**Minimum optical phonon frequency and product of resistivity and mean free path in crystals that contain niobium**

The table lists the minimum optical phonon frequency and product of resistivity and mean free path of 9 crystals that contain niobium, all calculated with PBEsol in the unnamed plane-wave code.

```
crystal    structure  min. optical phonon at Γ (cm⁻¹)  resistivity × mean free path (×10⁻¹⁶ Ω m²)
TiNbCN        P4/mmm                           236.57                                       7.060
NbAlC2          P3m1                           224.12                                      31.694
NbIr3     Cu3Au type                           139.61                                      12.173
TiNbCN          Pmm2                           134.46                                       9.375
NbAu2         I4/mmm                           134.18                                      12.881
NbNiWMo        F-43m                           130.60                                       7.414
NbRuMo2        F-43m                           112.46                                       8.117
Ta2NbRu3      P4/mmm                            68.67                                      10.789
TaNb2Ru3      P4/mmm                           -78.62                                       7.602
```

Here the product of resistivity and mean free path gives no clear guide to the minimum optical phonon frequency. We write imaginary phonon frequencies here with a minus sign. Any such entry indicates that this form of the structure is unstable. Calculations of this kind do not tell us whether all of these crystals can be made. Some of them exist only on paper.